Table of minimum direct gap, ionisation energy and electron affinity for films that contain selenium

Listed below are the minimum direct gap, ionisation energy and electron affinity of 6 films that contain selenium. All values were calculated with HSEsol in VASP. Prior to these calculations, the structures were relaxed with HSE06.

```
crystal           crystal structure    film  minimum direct gap (eV)  ionisation energy (eV)  electron affinity (eV)
MgSnPbSe3(11-20)               P3m1   6.2 Å                      1.0                   4.924                     4.0
Pb3TeSe2(110)                  P2/m   7.6 Å                      1.3                   5.253                     4.1
Cd4HgTe4Se(100)                Imm2   9.1 Å                      1.9                   5.828                     3.9
Mg6Se5S(010)                   C2/m  11.5 Å                      2.1                   5.607                     3.5
Mg2Zn2HgSe5(100)              I-4m2   8.3 Å                      2.2                   6.130                     3.9
Sr5TeSe4(001)                  I4/m   9.4 Å                      3.0                   5.036                     2.1
```

A larger electron affinity mostly goes with a smaller minimum direct gap. Compared with MgSnPbSe3(11-20), Pb3TeSe2(110) has the larger electron affinity (4.1 eV against 4.0 eV), yet its minimum direct gap is larger, at 1.3 eV against 1.0 eV. The minimum direct gap ranges from 1.0 eV for MgSnPbSe3(11-20) to 3.0 eV for Sr5TeSe4(001).